# Calculated formation energy, lattice parameter b and lattice parameter c of crystals of space group Ccce that contain platinum

We calculated the formation energy, lattice parameter b and lattice parameter c of 6 crystals of space group Ccce that contain platinum with PBEsol. The calculations were run in VASP. The results are in the table. The mean atomic mass is not a calculated result. It follows from the formula.

| crystal | formation energy (eV/atom) | b (Å) | c (Å) | mean atomic mass (u) |
|---|---|---|---|---|
| Al4Pt | −0.3703 | 11.53 | 5.533 | 60.60 |
| PtSi4 | −0.2566 | 9.78 | 5.562 | 61.48 |
| Ga4Pt | −0.2981 | 11.54 | 5.528 | 94.79 |
| Cd4Pt | −0.0109 | 12.27 | 6.164 | 128.94 |
| PtSb4 | −0.0971 | 12.07 | 6.447 | 136.42 |
| PtPb4 | −0.1193 | 12.12 | 6.672 | 204.78 |

The formation energy and the lattice parameter b tend to rise together. A crystal with a higher formation energy usually has a larger lattice parameter b too. Compare PtSi4 with Al4Pt. The formation energy is higher for PtSi4 (−0.2566 eV/atom) than for Al4Pt (−0.3703 eV/atom). But the lattice parameter b of PtSi4 (9.78 Å) is smaller than that of Al4Pt (11.53 Å).